Crystals of space group Imm2 that contain carbon compared by density and lattice parameter a

The table below gives the calculated density and lattice parameter a of 16 crystals of space group Imm2 that contain carbon, obtained with PBE in CP2K 2026.2. Unlike the other columns, the mean atomic mass comes straight from the formula rather than from the calculations.

| crystal | density (g/cm³) | mean atomic mass (u) | a (Å) |
|---|---|---|---|
| Ti2CN | 4.89 | 30.44 | 2.968 |
| NbSi2C3 | 4.39 | 30.85 | 3.135 |
| Ti2VCN2 | 5.47 | 31.12 | 2.987 |
| Si5Ge2C3 | 3.57 | 32.17 | 3.201 |
| HfSi2C3 | 6.17 | 45.12 | 2.850 |
| TaSi2C3 | 6.50 | 45.53 | 3.149 |
| WSi2C3 | 6.75 | 46.01 | 3.052 |
| ZrSi2Ge2C | 4.41 | 50.78 | 3.190 |
| Ti2Mo2CN | 6.82 | 52.28 | 4.202 |
| HfTi2CN2 | 8.26 | 52.37 | 3.106 |
| SnGeSiC | 5.12 | 57.86 | 3.156 |
| PtSi2SnC2 | 7.56 | 65.66 | 3.072 |
| Ti2WMoCN | 8.78 | 66.92 | 4.184 |
| GeSn3C2 | 5.67 | 75.46 | 3.343 |
| Ti2W2CN | 10.80 | 81.57 | 4.214 |
| Hf2Ta2NbC5 | 12.42 | 87.18 | 3.207 |

- On the whole, the lattice parameter a is larger where the mean atomic mass is higher.
- Not every pair fits. PtSi2SnC2 has a mean atomic mass of 65.66 u and Si5Ge2C3 one of 32.17 u, yet the lattice parameter a of PtSi2SnC2 (3.072 Å) is smaller than that of Si5Ge2C3 (3.201 Å).
- The largest lattice parameter a belongs to Ti2W2CN (4.214 Å), the smallest lattice parameter a to HfSi2C3 (2.850 Å).
- Ti2Mo2CN and HfTi2CN2 are close in mean atomic mass, 52.28 u against 52.37 u, but not in lattice parameter a, 4.202 Å against 3.106 Å.
- The 3 crystals that contain tungsten have a mean lattice parameter a of 3.817 Å, against 3.197 Å for the rest.

PBE usually gives volumes slightly larger than measured, and so densities slightly too low.